Density and lattice parameter a of crystals with the zinc-blende structure

Below are 7 crystals with the zinc-blende structure. For each, density and lattice parameter a were calculated with PBEsol+D3(BJ), using VASP.

```
crystal  density (g/cm³)   a (Å)
BeO                 3.07  3.7819
BP                  3.07  4.4894
GaP                 4.27  5.3894
AlP                 2.41  5.4282
InP                 4.90  5.8245
AlSb                4.34  6.1071
CdTe                6.04  6.4131
```

CdTe has the highest density in the table, 6.04 g/cm³. The lowest density belongs to AlP, with 2.41 g/cm³. A larger lattice parameter a mostly goes with a higher density. AlP does not follow this. Its lattice parameter a is larger than that of BeO, 5.4282 Å against 3.7819 Å. Yet its density is lower: 2.41 g/cm³ against 3.07 g/cm³. For GaP and AlP, the lattice parameter a is close: 5.3894 Å and 5.4282 Å. The density, however, is 4.27 g/cm³ for GaP and 2.41 g/cm³ for AlP. Going down the group, the density changes direction: BP 3.07 g/cm³, AlP 2.41 g/cm³, GaP 4.27 g/cm³, InP 4.90 g/cm³.